**Films that contain zinc: calculated surface energy, electron affinity, mean nearest-neighbour distance and band gap**

Listed below are 6 films that contain zinc, each with its surface energy, electron affinity, mean nearest-neighbour distance and band gap as calculated with PW91 in SIESTA 5.4.2.

```
crystal         crystal structure    film  surface energy (J/m²)  electron affinity (eV)  mean nearest-neighbour distance (Å)  band gap (eV)
Mg2ZnO3(001)                 Immm  13.6 Å                   2.22                    2.63                                2.088            1.5
MgZnO2(11-20)                R-3m   6.0 Å                   1.93                    3.53                                2.023            1.1
ZnO(10-10)               wurtzite   8.5 Å                   1.06                    4.72                                1.933            1.2
ZnS2(001)                    Pa-3   9.0 Å                   0.32                    3.75                                2.239            1.4
MgZnTe2(100)               Pmn2_1   6.7 Å                   0.30                    2.99                                2.689            2.5
ZnCdTe2(11-20)                R3m   6.8 Å                   0.26                    3.65                                2.720            1.7
```

With 2.5 eV, MgZnTe2(100) has the largest band gap in the table, and MgZnO2(11-20) has the smallest, at 1.1 eV. Where the mean nearest-neighbour distance is larger, the band gap is usually larger too. One exception is MgZnO2(11-20): its mean nearest-neighbour distance is larger than that of ZnO(10-10) (2.023 Å against 1.933 Å), yet its band gap, 1.1 eV, is smaller than that of ZnO(10-10), 1.2 eV. Similar in mean nearest-neighbour distance (2.689 Å and 2.720 Å), the crystals MgZnTe2(100) and ZnCdTe2(11-20) nonetheless differ markedly in band gap, at 2.5 eV and 1.7 eV.